## Table of band gaps for crystals of space group Cmcm

Below are the band gaps of 6 crystals of space group Cmcm. They were calculated, not measured. The method was PBE, and the program was VASP 6.6.1. The calculations used structures relaxed earlier with r2SCAN. Unlike the other columns, the mean atomic mass is fixed by the formula.

| crystal | band gap (eV) | mean atomic mass (u) |
|---|---|---|
| LaAu | 0.000 | 167.9 |
| InI | 1.264 | 120.9 |
| SnPbO3 | 2.011 | 74.8 |
| La3NbO7 | 2.968 | 56.5 |
| Y3NbO7 | 2.935 | 42.9 |
| MgTi2O5 | 2.759 | 25.0 |

The table shows a tendency. A larger band gap usually comes with a lower mean atomic mass. An exception appears with La3NbO7 and MgTi2O5. With 2.968 eV, La3NbO7 has the larger band gap, while MgTi2O5 has 2.759 eV. The mean atomic mass of La3NbO7, 56.5 u, is higher than the 25.0 u of MgTi2O5. La3NbO7 has the largest band gap of the table, 2.968 eV. LaAu has the smallest, 0.000 eV.

The band gaps here come from PBE. They are usually smaller than measured band gaps.